Calculated values of ionisation energy, surface energy, minimum direct gap and electron affinity are given below for 11 films that contain zinc. All were obtained with PBEsol in Quantum ESPRESSO.

| crystal | crystal structure | film | ionisation energy (eV) | surface energy (J/m²) | minimum direct gap (eV) | electron affinity (eV) |
|---|---|---|---|---|---|---|
| Mg3Zn2O5(010) | Immm | 8.5 Å | 5.21 | 0.896 | 2.502 | 2.71 |
| MgZn2CdTe4(010) | Cm | 11.0 Å | 5.33 | 0.314 | 1.719 | 3.61 |
| ZnCd2Hg2S5(100) | Imm2 | 6.1 Å | 5.64 | 0.395 | 1.187 | 4.46 |
| MgZnCd2S4(010) | Cm | 8.0 Å | 6.28 | 0.423 | 2.314 | 3.96 |
| CdZnS2(11-20) | R3m | 11.8 Å | 5.99 | 0.401 | 1.796 | 4.19 |
| Zn4CdSe5(100) | I-4m2 | 6.1 Å | 5.54 | 0.423 | 1.660 | 3.88 |
| YZnPO(11-20) | R-3m | 3.8 Å | 4.77 | 1.000 | 1.941 | 2.96 |
| ZnSiN2(11-20) | R-3m | 8.5 Å | 5.35 | 1.993 | 1.357 | 3.99 |
| ZnS(10-10) | P6_3mc | 7.7 Å | 5.12 | 0.864 | 0.988 | 4.13 |
| Zn2SeS(010) | Cm | 7.8 Å | 5.95 | 0.397 | 2.355 | 3.59 |
| ZnHgSe2(10-10) | P6_3mc | 3.6 Å | 5.38 | 0.229 | 0.911 | 4.47 |

A larger electron affinity mostly goes with a smaller minimum direct gap. The tendency does not hold for MgZnCd2S4(010) compared with MgZn2CdTe4(010). With electron affinity values of 3.96 eV and 3.61 eV, their minimum direct gaps are 2.314 eV and 1.719 eV, so the minimum direct gap of MgZnCd2S4(010) is larger.